This table holds calculated maximum gap near the Fermi level and maximum shift of a host atom for 13 point defects in crystals that contain oxygen. The method was PBEsol, and the program was VASP 6.6.1.

| crystal | crystal structure | defect | max. gap near the Fermi level (eV) | max. shift of a host atom (Å) |
|---|---|---|---|---|
| ScInCu2O4 | R-3m | Cu-on-Sc antisite, cell of 32 atoms | 0.2 | 0.05 |
| ZnIn4CdO8 | F-43m | In interstitial, cell of 29 atoms | 0.3 | 1.71 |
| Rh2O3 | R-3c | O interstitial, cell of 41 atoms | 0.6 | 0.73 |
| GeSn3O8 | Cmmm | H interstitial, cell of 25 atoms | 1.1 | 0.33 |
| SiPb6O8 | P6_3mc | Si-on-Pb antisite (site 1 of 2), cell of 30 atoms | 1.3 | 0.40 |
| ScNbPb2O6 | Amm2 | O vacancy (next to 2 Sc), cell of 29 atoms | 1.6 | 0.17 |
| ZrSiO4 | I4_1/a | O vacancy, cell of 23 atoms | 2.2 | 0.21 |
| Li6SbAsO8 | P2 | O vacancy (next to 1 As), cell of 31 atoms | 2.7 | 0.39 |
| Mg3ZnO4 | R-3m | H interstitial, cell of 33 atoms | 2.7 | 0.38 |
| ZrTiO4 | P2_1/m | O vacancy (site 3 of 4), cell of 23 atoms | 2.9 | 0.22 |
| HfZnO3 | R32 | O interstitial, cell of 41 atoms | 3.4 | 0.73 |
| SiGeN2O | Cm | Kr interstitial, −2.25% biaxial strain in the (100) plane, cell of 31 atoms | 3.6 | 0.36 |
| GaBO3 | R-3c | H interstitial, cell of 41 atoms | 4.1 | 0.17 |

Top of the range in maximum gap near the Fermi level: the H interstitial in GaBO3, 4.1 eV. Bottom: the Cu-on-Sc antisite in ScInCu2O4, 0.2 eV. In this set, the maximum gap near the Fermi level does not follow the maximum shift of a host atom.